Calculations with PET-OMat-S in UPET 0.3.1 have given us the Young's modulus and elastic constant C11 of 8 crystals of space group P3m1, which are set out in the table below.

```
crystal     Young's modulus (GPa)  C11 (GPa)
MgSiAs2                     43.88         63
SiGeSn2Pb2                  44.43         59
InNiAuSn                    77.74        112
AlRh                       154.10        231
Ti2TaNbCo8                 230.65        342
Co2Ni2PdPt                 232.98        347
CoRh                       281.42        374
HfTaCrN3                   313.77        440
```

- The table suggests that a higher Young's modulus goes, more often than not, with a higher elastic constant C11.
- Against this trend, SiGeSn2Pb2 combines a higher Young's modulus than MgSiAs2 (44.43 GPa versus 43.88 GPa) with an elastic constant C11 that is lower (59 GPa versus 63 GPa).
- The highest elastic constant C11 in the table belongs to HfTaCrN3 (440 GPa), and the lowest to SiGeSn2Pb2 (59 GPa).
- On average, the elastic constant C11 is 354 GPa among the 3 crystals that contain cobalt, compared with 181 GPa among the rest of the table.